Calculated volume per atom and density of crystals that contain osmium

This brief covers 9 crystals that contain osmium. Their volume per atom and density, as listed in the table, were calculated with PBE in VASP. The values of mean atomic mass derive from the composition, not from the calculations.

| crystal | structure | volume per atom (Å³) | mean atomic mass (u) | density (g/cm³) |
|---|---|---|---|---|
| OsI3 | ReO3 type | 43.3 | 142.73 | 5.47 |
| Ba3PdOs | Pm-3m | 40.9 | 141.73 | 5.76 |
| Na3RuOs | Pm-3m | 30.1 | 72.05 | 3.98 |
| Os2I | Pn-3m | 29.8 | 169.12 | 9.41 |
| PrOs4B | P4/mmm | 17.9 | 152.11 | 14.08 |
| HfOs3 | Cu3Au type | 15.7 | 187.29 | 19.83 |
| PdOs | CsCl type | 14.8 | 148.32 | 16.60 |
| RhOs2 | Immm | 14.2 | 161.12 | 18.84 |
| Li3Os | P6_3/mmc | 13.3 | 52.76 | 6.60 |

- In general, the mean atomic mass is higher where the density is higher, although the trend is not strict.
- PdOs and Os2I run against this tendency. The density of PdOs is higher (16.60 g/cm³ against 9.41 g/cm³), yet its mean atomic mass is lower (148.32 u against 169.12 u).
- The atoms of Os2I take up more room than those of PdOs, at 29.8 Å³ against 14.8 Å³ per atom. This accounts for the lower density of Os2I, even though its atoms are heavier on average.
- In terms of density, HfOs3 (19.83 g/cm³) and Na3RuOs (3.98 g/cm³) mark the two ends of the range.